## Calculated volume per atom and density for crystals of three elements

This table reports calculated volume per atom and density for 11 crystals of three elements. The calculations used SevenNet-l3i5 in SevenNet 0.13.0.

| crystal | volume per atom (Å³) | density (g/cm³) |
|---|---|---|
| FeNi3Pt4 (P-4m2) | 13.3 | 15.757 |
| Hf4TaC5 (R-3m) | 12.3 | 12.913 |
| FeCo2Pd (P2/m) | 12.6 | 9.260 |
| Mn3AlNi4 (Im-3m) | 12.3 | 7.226 |
| TaSbO5 (C2/m) | 14.1 | 6.425 |
| Zn5PbTe6 (P3m1) | 31.9 | 5.638 |
| WMoO6 (P4/nmm) | 14.6 | 5.343 |
| GaInS2 (P4/mmm) | 20.8 | 4.973 |
| YAl8Cu4 (I4/mmm) | 15.3 | 4.660 |
| KAgF3 (P4/mmm) | 17.0 | 3.984 |
| Al3SbAs2 (C222_1) | 26.1 | 3.738 |

In most cases, the density is lower where the volume per atom is larger. Comparing Zn5PbTe6 with YAl8Cu4 gives a counterexample. The volume per atom of Zn5PbTe6 (31.9 Å³) exceeds that of YAl8Cu4 (15.3 Å³), while the density of Zn5PbTe6 (5.638 g/cm³) is higher than that of YAl8Cu4 (4.660 g/cm³). Although Zn5PbTe6 has the larger volume per atom, it is the denser of the two, because its atoms are heavier on average, 108.31 u against 43.00 u for YAl8Cu4. As density is the mean atomic mass divided by the volume per atom, this accounts fully for the difference.